The shear modulus, density and maximum zone-centre phonon frequency without LO shift of crystals that contain tungsten

Listed below are 9 crystals that contain tungsten together with their shear modulus, density and maximum zone-centre phonon frequency without LO shift, as calculated in UPET at the PET-OMAD-S level. Unlike the other columns, the mean atomic mass is fixed by the formula and was not computed.

```
crystal           shear modulus (GPa)  mean atomic mass (u)  density (g/cm³)  max. phonon at Γ, no LO shift (cm⁻¹)
Ta2Nb3WC6 (C2/m)               134.42                  74.7           11.408                                683.34
TaWMo2 (Cmm2)                   87.82                 139.2           14.501                                242.64
WSe3 (P6/mmm)                   27.47                 105.2            5.554                                265.24
W2Si3Ge (Cmmm)                 161.03                  87.4           10.547                                405.85
HfVWC3 (P3m1)                  177.47                  74.9           12.019                                695.02
VWC (Pmn2_1)                   140.70                  82.3           11.917                                719.83
MgWSe4 (P2/c)                   18.06                  87.3            6.274                                264.36
AlW (Cmmm)                      85.35                 105.4           11.626                                353.09
Al2W3Mo3 (R32)                 131.44                 111.7           12.330                                345.51
```

There is a tendency, rather than a strict rule, for a higher maximum zone-centre phonon frequency without LO shift to accompany a higher shear modulus. One case running against this is WSe3, whose maximum zone-centre phonon frequency without LO shift (265.24 cm⁻¹) exceeds that of TaWMo2 (242.64 cm⁻¹) while its shear modulus (27.47 GPa) is lower than that of TaWMo2 (87.82 GPa). The maximum zone-centre phonon frequency without LO shift ranges from 242.64 cm⁻¹ for TaWMo2 up to 719.83 cm⁻¹ for VWC. The mean maximum zone-centre phonon frequency without LO shift is 699.40 cm⁻¹ among the 3 crystals that contain carbon and 312.78 cm⁻¹ among those that do not.